Calculated Debye temperature, density, Young's modulus and elastic constant C13 for crystals that contain germanium

We calculated Debye temperature, density, Young's modulus and elastic constant C13 for 18 crystals that contain germanium. The method was rigid-ion Morse, and the program was LAMMPS 22 Jul 2025.

```
crystal	structure	elastic Debye temperature (K)	density (g/cm³)	Young's modulus (GPa)	C13 (GPa)
SrCaGe2O6	P4/mmm	671	5.6	292	156
Ba2GeSnO6	P4/mmm	516	7.2	243	123
ZrSiGeSnO8	I-4m2	546	5.3	195	128
Zn2GeO4	I-42d	402	5.3	108	128
GeSnO4	P-42_1m	689	6.6	351	147
ZrGeO4	I4_1/amd	545	5.3	199	132
ZrMn2GeO6	R3	623	5.5	249	136
Ba2ZrGeO6	P4/mmm	560	6.6	269	116
BaSr2Ge3O9	P4/mmm	587	6.5	265	158
ZrGe2O6	P-31m	766	5.9	380	176
GeO2	R32	291	2.9	44	65
Zr3GeO8	R-3m	693	6.2	339	236
Zr2SiGeO8	I-4m2	656	5.0	259	135
BaSrGe2O6	P4/mmm	570	6.7	258	158
ZrGeO4	P-42_1m	738	5.7	358	158
Mg2Zn2Ge3SnO12	R3	569	5.8	207	87
Zr2GeO6	P-3m1	660	6.2	307	239
Zr4GeO10	R-3m	710	6.2	356	235
```

Sorting by the Young's modulus roughly sorts the crystals by the Debye temperature as well, in the same direction. The tendency does not hold for Ba2ZrGeO6 and ZrMn2GeO6. Ba2ZrGeO6 has a higher Young's modulus (269 GPa vs. 249 GPa). Its Debye temperature is nonetheless lower (560 K vs. 623 K). ZrGe2O6 has the highest Debye temperature in the table, at 766 K. GeO2 has the lowest, at 291 K. The 10 crystals that contain zirconium have a mean Debye temperature of 650 K. The others average 537 K.